The table below lists the density of states near the Fermi level and outward shift of the neighbours of 8 point defects in crystals that contain germanium, calculated with PBEsol in VASP 6.6.1.

```
crystal,crystal structure,defect,DOS within 0.4 eV of the Fermi level (states/eV per atom),mean outward shift of neighbours (Å)
Si5GeSnC5,Cm,"Si vacancy (site 5 of 5), cell of 35 atoms",0.04,0.026
SiGe5Sn2,R3m,"Ge-on-Sn antisite (next to 4 Ge), cell of 32 atoms",0.08,-0.118
Si3Ge2C,P3m1,"C-on-Si antisite (next to 4 Ge), cell of 24 atoms",0.13,-0.269
Si6GeC5,Cm,"Si vacancy (site 4 of 6), cell of 23 atoms",0.15,0.149
Si2GeC,Cmm2,"Ge vacancy (site 2 of 2), cell of 31 atoms",0.17,-0.487
WMoSi3Ge,P4mm,"Ge-on-Mo antisite, cell of 24 atoms",0.30,0.062
SrAg2Ge2,I4/mmm,"Ag vacancy, cell of 24 atoms",0.36,-0.078
Ti2SiGe,P-6m2,"Ti vacancy, cell of 35 atoms",0.61,-0.196
```

The density of states near the Fermi level and the outward shift of the neighbours do not appear to be related in any clear way here. Of the crystals in the table, 4 contain carbon. Their mean density of states near the Fermi level is 0.12 states/eV per atom, while that of the other crystals is 0.34 states/eV per atom.